Table of effective electron mass and minimum direct gap for crystals of space group P4/mmm

In VASP 6.6.1, we ran SCAN calculations on 6 crystals of space group P4/mmm. The table holds the resulting effective electron mass and minimum direct gap. The structures used here come from an earlier relaxation with PBEsol, not with the method of the present calculations. The mean atomic mass in the table is not a result of the calculations. It follows directly from the chemical formula.

\begin{tabular}{lrrr}
\hline
crystal & electron mass (mₑ) & mean atomic mass (u) & minimum direct gap (eV) \\
\hline
RbLaHf2S6 & 0.28 & 77.37 & 1.1 \\
Ba3HfTi2O9 & 0.69 & 55.35 & 2.3 \\
SrCaSn2O6 & 0.23 & 46.11 & 2.3 \\
BaSn3Pb2O9 & 0.25 & 70.12 & 2.3 \\
KScSn2O6 & 0.26 & 41.75 & 2.8 \\
KSn2BiO6 & 0.38 & 58.15 & 3.3 \\
\hline
\end{tabular}

For these crystals, knowing the effective electron mass tells you little about the mean atomic mass. The effective electron mass ranges from 0.23 mₑ for SrCaSn2O6 to 0.69 mₑ for Ba3HfTi2O9.